## Computed maximum zone-centre phonon frequency without LO shift, isotopically pure lattice thermal conductivity at 300 K, elastic constant C13 and minimum optical phonon frequency of crystals of space group R-3m that contain oxygen

Here is a table of 13 crystals of space group R-3m that contain oxygen with their maximum zone-centre phonon frequency without LO shift, isotopically pure lattice thermal conductivity at 300 K, elastic constant C13 and minimum optical phonon frequency, all calculated with PET-OMAD-S in UPET.

| crystal | max. phonon at Γ, no LO shift (cm⁻¹) | lattice thermal conductivity at 300 K, single isotopes (W/(m K)) | C13 (GPa) | min. optical phonon at Γ (cm⁻¹) |
|---|---|---|---|---|
| RbTlO2 | 408.8 | 4 | 46 | 71 |
| NaTlO2 | 417.2 | 5 | 38 | 130 |
| MgZnO2 | 534.6 | 10 | 97 | 174 |
| NaCoO2 | 578.4 | 31 | 90 | 196 |
| LiCoO2 | 593.5 | 29 | 60 | 246 |
| GaIn3Cd2O8 | 598.5 | 11 | 98 | 85 |
| Zn2GaIn3O8 | 602.7 | 13 | 99 | 77 |
| Mg2GaIn3O8 | 604.1 | 16 | 99 | 83 |
| Mg3ZnSn2O8 | 687.0 | 17 | 93 | 144 |
| LiAlO2 | 689.9 | 20 | 25 | 242 |
| GaCuO2 | 696.3 | 16 | 102 | 121 |
| Mg3ZnGe2O8 | 741.0 | 17 | 101 | 135 |
| Mg3ZnSi2O8 | 801.1 | 13 | 107 | 139 |

On the whole, the elastic constant C13 rises along with the maximum zone-centre phonon frequency without LO shift: where the maximum zone-centre phonon frequency without LO shift is higher, the elastic constant C13 is usually higher too. An example that does not fit is LiAlO2 against MgZnO2: 689.9 cm⁻¹ against 534.6 cm⁻¹ in maximum zone-centre phonon frequency without LO shift, but 25 GPa against 97 GPa in elastic constant C13, so the elastic constant C13 of LiAlO2 is lower.